Calculations with PET-OMat-S in UPET 0.3.1 give the surface energy and mean nearest-neighbour distance for the 13 films with (11-20) faces that contain sulfur in the table below.

| crystal | crystal structure | film | surface energy (J/m²) | mean nearest-neighbour distance (Å) |
|---|---|---|---|---|
| Mg4TeS3(11-20) | P3m1 | 8.3 Å | 0.36 | 2.45 |
| MgHg2S3(11-20) | P3m1 | 6.2 Å | 0.32 | 2.47 |
| ScTlS2(11-20) | P6_3/mmc | 3.7 Å | 0.31 | 2.63 |
| ZnSiCS(11-20) | R3m | 4.9 Å | 0.99 | 1.95 |
| Zr2CS(11-20) | P6_3/mmc | 3.4 Å | 1.67 | 2.26 |
| Li2S(11-20) | P6_3/mmc | 5.8 Å | 0.46 | 2.31 |
| Mg4Se3S(11-20) | P-6m2 | 6.7 Å | 0.41 | 2.53 |
| NaSbSeS(11-20) | R3m | 10.2 Å | 0.32 | 2.63 |
| MgZn4S5(11-20) | R3m | 5.8 Å | 0.45 | 2.31 |
| GaInS3(11-20) | R3c | 9.7 Å | 0.23 | 2.33 |
| PbS(11-20) | P6_3mc | 6.2 Å | 0.39 | 2.63 |
| Zn2SeS(11-20) | P3m1 | 9.9 Å | 0.31 | 2.36 |
| Pb5Se2S3(11-20) | R-3m | 4.2 Å | 0.18 | 2.77 |

The surface energy is highest for Zr2CS(11-20), at 1.67 J/m², and lowest for Pb5Se2S3(11-20), at 0.18 J/m². In most of the table, the mean nearest-neighbour distance falls as the surface energy rises, so that a higher surface energy tends to come with a smaller mean nearest-neighbour distance. PbS(11-20) and GaInS3(11-20) go against the tendency. Although the surface energy of PbS(11-20) is higher (0.39 J/m² versus 0.23 J/m²), its mean nearest-neighbour distance is larger than that of GaInS3(11-20) (2.63 Å versus 2.33 Å). The same kind of exception appears with Mg4Se3S(11-20) and Zn2SeS(11-20). Here Mg4Se3S(11-20) is the one with the higher surface energy, 0.41 J/m² as opposed to 0.31 J/m², yet the mean nearest-neighbour distance of Mg4Se3S(11-20), 2.53 Å, is larger than the 2.36 Å found for Zn2SeS(11-20).